# Table of mean nearest-neighbour distance and density: crystals of space group P6_3/mmc that contain aluminium

Below are 18 crystals of space group P6_3/mmc that contain aluminium. Their mean nearest-neighbour distance and density come from PBEsol calculations run in VASP. Mean atomic masses are given for comparison. They follow from the formula and are not an output of the calculations.

| crystal | mean nearest-neighbour distance (Å) | mean atomic mass (u) | density (g/cm³) |
|---|---|---|---|
| Ta2Al3C4 | 2.049 | 54.5 | 8.2 |
| Nb2Al3C4 | 2.051 | 35.0 | 5.2 |
| AlWN2 | 2.066 | 59.7 | 10.7 |
| Ta3Al3C5 | 2.080 | 62.2 | 9.4 |
| Nb3Al3C5 | 2.083 | 38.2 | 5.7 |
| Zr2Al3C4 | 2.104 | 34.6 | 4.8 |
| Zr3Al3C5 | 2.137 | 37.7 | 5.2 |
| Ti4AlN3 | 2.165 | 32.6 | 4.9 |
| Ta4AlC3 | 2.265 | 98.4 | 12.9 |
| AlCuSe2 | 2.319 | 62.1 | 4.8 |
| Al5Co2 | 2.365 | 36.1 | 4.5 |
| Hf2AlC | 2.432 | 99.0 | 10.1 |
| MnAlPt | 2.534 | 92.3 | 10.9 |
| Nb2Al | 2.687 | 70.9 | 7.0 |
| AlSb | 2.696 | 74.4 | 4.4 |
| Zn3Al | 2.699 | 55.8 | 6.3 |
| TiAl3 | 2.759 | 32.2 | 3.4 |
| ZnAl3 | 2.776 | 36.6 | 3.8 |

The density ranges from 3.4 g/cm³ for TiAl3 up to 12.9 g/cm³ for Ta4AlC3. In most cases a crystal whose mean atomic mass is higher than another's also has a density that is higher. AlSb and Nb3Al3C5 go the other way. Although the mean atomic mass of AlSb is higher (74.4 u versus 38.2 u), its density of 4.4 g/cm³ is lower than the 5.7 g/cm³ found for Nb3Al3C5. AlSb has the heavier atoms but still the lower density. This follows from the larger volume per atom in AlSb: 28.0 Å³, against 11.0 Å³ in Nb3Al3C5. Density is mean atomic mass over volume per atom, and the volume difference outweighs the mass difference. The mean density is 10.2 g/cm³ for the 3 crystals that contain tantalum and 6.1 g/cm³ for those that do not.